Calculated minimum direct gap, formation energy and volume per atom of crystals that contain caesium

I calculated the minimum direct gap, formation energy and volume per atom for 8 crystals that contain caesium with r2SCAN+rVV10, using the unnamed plane-wave code, and list the results below. The mean atomic mass is not a calculated result but follows directly from the formula.

```
crystal	structure	minimum direct gap (eV)	formation energy (eV/atom)	mean atomic mass (u)	volume per atom (Å³)
CsNaSe	P4/nmm	2.0	-0.99	78.3	37.051
Cs2Pb2O3	R-3m	1.5	-1.42	104.0	26.364
Cs2Ge2O3	R-3m	1.4	-1.56	65.6	22.942
Cs2Sn2O3	R-3m	1.1	-1.62	78.7	25.337
Cs2MgPbBr6	Pmm2	2.3	-1.84	97.7	36.133
CsY2CuS4	Cmcm	1.2	-2.00	62.8	23.934
Cs3AlF6	Fm-3m	7.5	-3.47	54.0	19.390
Cs2SiF6	Fm-3m	8.1	-3.48	45.3	18.744
```

I find the largest value of volume per atom for CsNaSe, 37.051 Å³, and the smallest for Cs2SiF6, 18.744 Å³. I see a general tendency for mean atomic mass and volume per atom to increase together. The tendency does not hold for Cs2Pb2O3 and CsNaSe. Although Cs2Pb2O3 has the higher mean atomic mass, 104.0 u compared with 78.3 u, its volume per atom of 26.364 Å³ is smaller than the 37.051 Å³ of CsNaSe. Down the group, the volume per atom grows steadily: Cs2Ge2O3 22.942 Å³, Cs2Sn2O3 25.337 Å³, Cs2Pb2O3 26.364 Å³.